**Crystals of space group I4/m, band gaps**

Listed below are the band gaps of 13 crystals of space group I4/m, as calculated with r2SCAN+rVV10 in VASP. The atomic positions and cell shapes were relaxed with r2SCAN first. Unlike the other columns, the mean atomic mass is simply worked out from the formula.

| crystal | band gap (eV) | mean atomic mass (u) |
|---|---|---|
| Nb5Se4 | 0.000 | 87 |
| Sr2ZrSnO6 | 4.761 | 48 |
| Sr2NbSnO6 | 0.000 | 48 |
| Nb5Te4 | 0.000 | 108 |
| Sr2NiSeO6 | 1.060 | 41 |
| Sr2TiSnO6 | 3.561 | 44 |
| Sr2NiSO6 | 0.892 | 36 |
| Sr2ZrTiO6 | 3.064 | 41 |
| BaFe2S4 | 1.211 | 54 |
| Sr2NiTeO6 | 1.747 | 46 |
| TiAu4 | 0.000 | 167 |
| Cd4HgO5 | 0.000 | 73 |
| Sr2HfTaO6 | 0.000 | 63 |

The series Sr2NiSO6 0.892 eV, Sr2NiSeO6 1.060 eV, Sr2NiTeO6 1.747 eV shows a steady rise in the band gap as the element moves down the group. Crystals with a larger band gap mostly have a lower mean atomic mass. An exception: Sr2ZrSnO6 has a band gap of 4.761 eV and Sr2NiSO6 one of 0.892 eV, so the band gap of Sr2ZrSnO6 is larger. Even so, the mean atomic mass of Sr2ZrSnO6 (48 u) is higher than that of Sr2NiSO6 (36 u). The mean band gap is 2.774 eV for the 3 crystals that contain tin and 0.797 eV for all others.